For 19 point defects in crystals that contain titanium, the change in volume per atom and distance to the site's neighbours were calculated with PBE using GPAW 26.7.0, and the results are collected in the following table.

| crystal | crystal structure | defect | change in volume (%) | mean distance to neighbours (Å) |
|---|---|---|---|---|
| TiSiO4 | I-4 | Al-doped, cell of 24 atoms | 2.824 | 1.77 |
| ZrHf2TiO8 | Pmm2 | 12.5% N | 1.401 | 2.12 |
| TiSi5C6 | P3m1 | Sc-doped, cell of 48 atoms | 0.923 | 2.13 |
| Ti5CN4 | I4/m | 20% Mn | -0.970 | 2.14 |
| Ti2O3 | R-3c | 25% Zr | 5.806 | 2.14 |
| Ti3AlC2 | P6_3/mmc | 25% B | 2.223 | 2.21 |
| TiN | rock salt | 25% S | 15.028 | 2.23 |
| Ti6C5N | P-3m1 | 16.7% Hf | 4.166 | 2.27 |
| Hf3TiC4 | Cmmm | 8.33% Nb | -0.782 | 2.28 |
| TiPtGe | half-Heusler | Co-doped, cell of 24 atoms | -1.884 | 2.47 |
| TiB | Pnma | 25% Hf | 6.038 | 2.48 |
| TiSi | Pnma | 6.25% Ge | 0.530 | 2.62 |
| TiNiSi | P4/nmm | 25% V | -1.888 | 2.68 |
| TiNi | P2_1/m | 25% Ag, −1.5% biaxial strain in the (010) plane | 5.647 | 2.70 |
| ZrHfTi2Si4 | Pm | 25% As | 2.013 | 2.71 |
| TiAlGa | I-4m2 | Zn-doped, cell of 24 atoms | -0.307 | 2.80 |
| Ti2SiGe | Pmmm | 12.5% Al | 0.282 | 2.81 |
| TiGa5Co | P4/mmm | Zr-doped, cell of 28 atoms | 1.426 | 2.94 |
| TiAg | P4/nmm | 25% In | 2.864 | 2.99 |

Within this set, the change in volume per atom of a crystal gives little indication of its distance to the site's neighbours.